## Table of formation energy and volume per atom for crystals of space group Cm

The table holds calculated formation energy and volume per atom for 10 crystals of space group Cm. The method was PET-OMat-S, and the program was UPET. Keep in mind that calculations of this kind cannot tell us whether every crystal here can be made. Some are known only on paper.

```
crystal      formation energy (eV/atom)  volume per atom (Å³)
AlGa3Bi2As2                      −0.115                28.365
SiGe4Sn5                          0.067                29.363
In5Sb2As2P                       −0.166                31.556
Ti2SiGe3                         −0.152                17.823
Ti2Nb3CrN6                       −1.126                10.247
HfNbC                            −0.587                15.315
Ga4AsN3                          −0.185                14.366
AlIn3P4                          −0.315                24.896
Sc4Al3N7                         −1.559                10.339
GaB4P5                           −0.298                13.248
```

The volume per atom ranges from 10.247 Å³ for Ti2Nb3CrN6 to 31.556 Å³ for In5Sb2As2P. Sort the crystals by volume per atom. The formation energy then mostly grows as well. So a larger volume per atom tends to mean a higher formation energy.

The trend fails for In5Sb2As2P and AlGa3Bi2As2. Their volume per atom values are 31.556 Å³ and 28.365 Å³. Their formation energy values are −0.166 eV/atom and −0.115 eV/atom. The formation energy of In5Sb2As2P is lower, although its volume per atom is larger. Now group the crystals. Those that contain nitrogen number 3. Their volume per atom averages 11.651 Å³, against 22.938 Å³ for the others.